### Crystals of space group P3m1: calculated lattice parameter a and density

Calculations with LDA in Quantum ESPRESSO yielded the lattice parameter a and density of 14 crystals of space group P3m1, which are listed below. Only the mean atomic mass is taken directly from the formula rather than from the calculations.

\begin{tabular}{lrrr}
\hline
crystal & a (Å) & density (g/cm³) & mean atomic mass (u) \\
\hline
ZnCdHgTe3 & 4.4442 & 6.753 & 126.86 \\
ZnHgSe2 & 4.0887 & 7.148 & 105.98 \\
La2AsN & 4.1783 & 5.505 & 91.69 \\
Cd8SeS7 & 4.0995 & 5.124 & 75.17 \\
BaGaSiH & 4.2139 & 5.056 & 59.04 \\
NiPdRuSi6 & 3.9097 & 5.628 & 48.30 \\
ScInN2 & 3.5037 & 5.450 & 46.95 \\
Al2GaInP4 & 3.8878 & 3.580 & 45.30 \\
Al4GaInP6 & 3.8805 & 3.201 & 39.86 \\
NbSiC2 & 3.1739 & 5.045 & 36.25 \\
ScGaN2 & 3.3269 & 4.784 & 35.67 \\
Al2GaN3 & 3.1019 & 4.347 & 27.62 \\
ScAlN2 & 3.2997 & 3.493 & 24.99 \\
LiBS2 & 3.2858 & 2.376 & 20.47 \\
\hline
\end{tabular}

Among the crystals considered, ZnHgSe2 has the highest density (7.148 g/cm³) and LiBS2 the lowest (2.376 g/cm³). The data suggest that the mean atomic mass is generally higher in crystals whose density is higher.

Not all crystals follow this pattern. The density is higher for Al2GaN3 (4.347 g/cm³) than for Al4GaInP6 (3.201 g/cm³), whereas the mean atomic mass of Al2GaN3 (27.62 u) is lower than that of Al4GaInP6 (39.86 u). Although the atoms of Al4GaInP6 are heavier, it is the less dense of the two because they take up more room, with a volume per atom of 20.67 Å³ against 10.55 Å³ for Al2GaN3. Since density is the mean atomic mass divided by the volume per atom, this accounts for the difference entirely. Comparable values of the density (5.505 g/cm³ for La2AsN, 5.450 g/cm³ for ScInN2) are accompanied by distinctly different values of the mean atomic mass (91.69 u and 46.95 u).

The densities given here may be slightly high, since LDA usually gives volumes somewhat smaller than measured.